The following table contains 14 crystals of space group Ibam. For each, the volume per atom, formation energy and maximum atomic spin moment were computed with PBE in VASP 6.6.1.

```json
[
  {"crystal": "Na3FeP2", "volume per atom (Å³)": 21.1, "formation energy (eV/atom)": -0.350, "max. spin moment of an atom (μB)": 2.6},
  {"crystal": "K2LiFeP2", "volume per atom (Å³)": 22.2, "formation energy (eV/atom)": -0.463, "max. spin moment of an atom (μB)": 2.7},
  {"crystal": "Cs2LiVP2", "volume per atom (Å³)": 36.8, "formation energy (eV/atom)": -0.551, "max. spin moment of an atom (μB)": 1.1},
  {"crystal": "K2VPbAs2", "volume per atom (Å³)": 30.4, "formation energy (eV/atom)": -0.261, "max. spin moment of an atom (μB)": 1.3},
  {"crystal": "Hf2Ti2Fe2Ge5", "volume per atom (Å³)": 15.7, "formation energy (eV/atom)": -0.504, "max. spin moment of an atom (μB)": 2.2},
  {"crystal": "Y2Ni3P5", "volume per atom (Å³)": 15.1, "formation energy (eV/atom)": -0.769, "max. spin moment of an atom (μB)": 0.0},
  {"crystal": "Mn3Pt3Ir2", "volume per atom (Å³)": 14.3, "formation energy (eV/atom)": -0.225, "max. spin moment of an atom (μB)": 3.2},
  {"crystal": "Sc4Mn2In5", "volume per atom (Å³)": 21.6, "formation energy (eV/atom)": -0.189, "max. spin moment of an atom (μB)": 3.1},
  {"crystal": "Y2Fe3Ge5", "volume per atom (Å³)": 16.5, "formation energy (eV/atom)": -0.477, "max. spin moment of an atom (μB)": 1.9},
  {"crystal": "Ba2Fe2CuP4", "volume per atom (Å³)": 21.3, "formation energy (eV/atom)": -0.700, "max. spin moment of an atom (μB)": 1.5},
  {"crystal": "Nb4V2As5", "volume per atom (Å³)": 16.2, "formation energy (eV/atom)": -0.447, "max. spin moment of an atom (μB)": 0.0},
  {"crystal": "Nb4V2Si5", "volume per atom (Å³)": 14.8, "formation energy (eV/atom)": -0.640, "max. spin moment of an atom (μB)": 0.0},
  {"crystal": "Li3FeN2", "volume per atom (Å³)": 8.9, "formation energy (eV/atom)": -0.419, "max. spin moment of an atom (μB)": 0.8},
  {"crystal": "TiV2Au5", "volume per atom (Å³)": 16.9, "formation energy (eV/atom)": -0.115, "max. spin moment of an atom (μB)": 2.1}
]
```

The volume per atom ranges from 8.9 Å³ for Li3FeN2 to 36.8 Å³ for Cs2LiVP2. No clear relation between the maximum atomic spin moment and the volume per atom can be seen in this table. Calculations with PBE commonly produce slightly enlarged volumes and, as a consequence, slightly low densities. The calculations give no indication of whether each of these crystals can be produced. Some of them have so far been described only in theory.